## Calculated maximum gap near the Fermi level and maximum atomic spin moment for point defects in crystals that contain sulfur

The table below lists 6 point defects in crystals that contain sulfur with their maximum gap near the Fermi level and maximum atomic spin moment. All of these values come from rVV10 calculations run in the unnamed plane-wave code.

| crystal | crystal structure | defect | max. gap near the Fermi level (eV) | max. spin moment of an atom (μB) |
|---|---|---|---|---|
| Sb2S3 | Pnma | Mo-doped, cell of 40 atoms | 0.34 | 1.879 |
| HfS2 | CdI2 type | Ru-doped, cell of 27 atoms | 0.89 | 1.179 |
| BiS2 | C2/m | I-doped, cell of 36 atoms | 0.37 | 0.477 |
| SiS2 | P2_1/c | Bi-doped, cell of 36 atoms | 2.12 | 0.187 |
| Al3Ga5Se4S4 | P3m1 | Ga-on-S antisite (site 2 of 4), cell of 48 atoms | 0.24 | 0.143 |
| SnS2 | CdI2 type | 11.1% Li | 0.42 | 0.113 |

If you scan the maximum gap near the Fermi level column, the top value belongs to Bi-doped SiS2 with 2.12 eV and the bottom value to the Ga-on-S antisite in Al3Ga5Se4S4 with 0.24 eV. In this table there is no clear connection between the maximum atomic spin moment and the maximum gap near the Fermi level.